Volume per atom and effective electron mass of crystals of space group Pc

This table gives 10 crystals of space group Pc with their volume per atom and effective electron mass, calculated in Quantum ESPRESSO with PBEsol. Mean atomic mass is taken from the formula alone.

```
crystal	volume per atom (Å³)	electron mass (mₑ)	mean atomic mass (u)
ScIn3N4	15.068	0.16	55.68
Cs2ZnCdO3	18.412	0.20	70.23
Zn2SiGeN4	10.790	0.26	35.94
Mg2SiGeN4	11.217	0.30	25.67
BeAg2SiO4	11.085	0.43	39.60
SiGeO4	15.255	0.61	27.45
NaAgI2O6	16.515	0.79	48.07
NaLiI2O6	16.825	0.81	37.97
ZrGeO4	10.530	0.95	37.98
Fe2GeSeS2	14.095	1.11	54.57
```

Effective electron mass and mean atomic mass are not clearly related here. Effective electron mass is largest for Fe2GeSeS2 (1.11 mₑ) and smallest for ScIn3N4 (0.16 mₑ).